Scope: 18 point defects in crystals that contain vanadium. Quantities: distance to the site's neighbours and density of states near the Fermi level. All were calculated with r2SCAN in VASP 6.6.1.

| crystal | crystal structure | defect | mean distance to neighbours (Å) | DOS within 0.4 eV of the Fermi level (states/eV per atom) |
|---|---|---|---|---|
| TiVCN | R3m | 14.3% Sn | 2.178 | 0.430 |
| TaVC2 | R-3m | 25% Mo | 2.176 | 0.397 |
| Nb3VN4 | P-6m2 | 25% C | 2.177 | 0.341 |
| V | bcc | Pb-doped, cell of 54 atoms | 2.788 | 1.450 |
| V2CN | P4/mmm | 25% B | 2.128 | 0.591 |
| Ta2VC3 | I4/mmm | 10% Sc | 2.239 | 0.378 |
| Mg2VO4 | spinel | Sc-doped, cell of 28 atoms | 1.989 | 0.242 |
| Nb4V2C3 | C2/m | 25% W | 2.122 | 0.450 |
| ZrV2 | cubic Laves | 25% Ti | 3.009 | 1.684 |
| HfV2 | cubic Laves | 12.5% W | 2.979 | 1.871 |
| Hf2VN3 | P-3m1 | 8.33% Zr | 2.256 | 0.436 |
| Hf3VN4 | R-3m | 16.7% Zr | 2.264 | 0.447 |
| VMoO5 | P4/n | 10% N | 1.583 | 0.044 |
| VCrWN3 | P3m1 | 16.7% C | 2.103 | 0.515 |
| HfTiVN3 | P3m1 | 16.7% O | 2.301 | 0.500 |
| Ti2NbVN4 | Pmmm | 25% H | 2.141 | 0.529 |
| TiVSi2 | Pmmm | 25% W | 2.738 | 0.594 |
| V3Ge | Pm-3n | W-doped, cell of 32 atoms | 2.773 | 1.148 |

The distance to the site's neighbours of ZrV2 with 25% Ti is the largest in the set (3.009 Å). The distance to the site's neighbours of VMoO5 with 10% N is the smallest (1.583 Å). Crystals with a larger distance to the site's neighbours mostly have a higher density of states near the Fermi level as well. Compare Ta2VC3 with 10% Sc and VCrWN3 with 16.7% C. Distance to the site's neighbours: 2.239 Å and 2.103 Å. Density of states near the Fermi level: 0.378 states/eV per atom and 0.515 states/eV per atom. So Ta2VC3 with 10% Sc has the larger distance to the site's neighbours but the lower density of states near the Fermi level.